## Calculated net spin moments per atom for crystals of two elements

I ran SCAN calculations in GPAW 26.7.0 for 20 crystals of two elements, and the table collects the resulting net spin moments per atom. The atomic positions and cells had been relaxed with PBEsol before I ran these calculations. No calculation lies behind the mean atomic mass. The formula fixes it.

```
crystal,structure,net moment per atom (μB),mean atomic mass (u)
FeW3,Fm-3m,0.5,151.84
MnPb,P2_13,1.9,131.07
MnHg,CsCl type,0.0,127.76
CoPt,CsCl type,1.2,127.01
MnAu,CsCl type,2.1,125.95
CoOs,CsCl type,1.0,124.58
FeW,CsCl type,1.0,119.84
Fe3W,Fm-3m,1.5,87.84
MnPd,CsCl type,0.0,80.68
Co3Ge2,P-6m2,0.6,64.41
MnGe,P2_13,1.1,63.78
MnZn3,Cu3Au type,0.8,62.77
MnGa,CsCl type,0.0,62.33
CoCu,CsCl type,0.9,61.24
FeCo,CsCl type,2.4,57.39
MnNi,CsCl type,0.0,56.82
MnAl,CsCl type,0.0,40.96
CrP2,P6/mmm,1.0,37.98
MnF2,rutile,1.7,30.98
CrB2,P6/mmm,0.6,24.54
```

Knowing the mean atomic mass of a crystal in this table does not help much in guessing its net spin moment per atom. With a mean atomic mass of 127.76 u for MnHg and 127.01 u for CoPt, the two are nearly alike in that respect. Their net spin moments per atom, 0.0 μB and 1.2 μB, are not.